Crystals of four elements: band gap and effective electron mass

This file covers 11 crystals of four elements. Their band gap and effective electron mass are results of calculations with PBE+D3 in Quantum ESPRESSO, not measured values. Prior to these calculations, all structures had been relaxed using PBEsol. The column of mean atomic mass is computed from composition, not from the calculations.

| crystal | structure | band gap (eV) | mean atomic mass (u) | electron mass (mₑ) |
|---|---|---|---|---|
| CsKSnCl6 | F-43m | 2.6 | 56 | 0.510 |
| KLaSn2O6 | I-42m | 1.7 | 51 | 0.326 |
| AlGaAsP | Pmm2 | 1.3 | 51 | 0.315 |
| NaAgBrCl | R3m | 2.3 | 62 | 0.300 |
| Al2GaInO6 | R3 | 3.3 | 33 | 0.299 |
| Zn2SiGeN4 | Pc | 2.7 | 36 | 0.263 |
| Zn3Be2Se2S3 | R3m | 2.1 | 47 | 0.220 |
| Al2GaIn2N5 | R3m | 0.8 | 42 | 0.132 |
| Zn3Cd2Se2S3 | R3m | 0.8 | 68 | 0.119 |
| Cd6TeSe3S2 | P31m | 0.8 | 92 | 0.081 |
| Al3In4As4P3 | R3m | 0.5 | 67 | 0.061 |

CsKSnCl6 shows the largest effective electron mass in the set, 0.510 mₑ, while Al3In4As4P3 shows the smallest, 0.061 mₑ. Crystals with a larger effective electron mass tend to have a larger band gap as well, although the relation is not strict.

One case that departs from this is KLaSn2O6, whose effective electron mass of 0.326 mₑ exceeds the 0.263 mₑ of Zn2SiGeN4, while its band gap of 1.7 eV is smaller than the 2.7 eV of Zn2SiGeN4. Separating the 3 crystals that contain selenium from the others gives mean values of the effective electron mass of 0.140 mₑ and 0.276 mₑ, respectively.